For 9 crystals of space group Cmcm, the maximum atomic spin moment and formation energy were calculated with PBEsol using Quantum ESPRESSO. The results are given in the table below. The values of mean atomic mass were taken from the formulas and were not part of the computed results.

| crystal | mean atomic mass (u) | max. spin moment of an atom (μB) | formation energy (eV/atom) |
|---|---|---|---|
| Co6Rh | 65.22 | 1.9 | 0.29 |
| Co6Ru | 64.95 | 1.8 | 0.37 |
| LaMnSi2 | 62.50 | 1.8 | −0.65 |
| FeCo6 | 58.49 | 2.3 | 0.20 |
| Fe3B | 44.59 | 2.1 | −0.25 |
| CuSeO4 | 34.42 | 0.6 | −0.60 |
| Mn2O3 | 31.57 | 3.1 | −1.49 |
| NaNiF3 | 27.74 | 1.6 | −2.08 |
| Na2FeO4 | 23.69 | 1.2 | −1.40 |

With 0.37 eV/atom, Co6Ru showed the highest formation energy of all entries. At the other end, the formation energy of NaNiF3 was −2.08 eV/atom. A tendency was seen for the mean atomic mass to be higher in crystals with a higher formation energy. The trend was broken by Fe3B and LaMnSi2: although the formation energy was higher for Fe3B (−0.25 eV/atom) than for LaMnSi2 (−0.65 eV/atom), the mean atomic mass of Fe3B was lower, at 44.59 u against 62.50 u.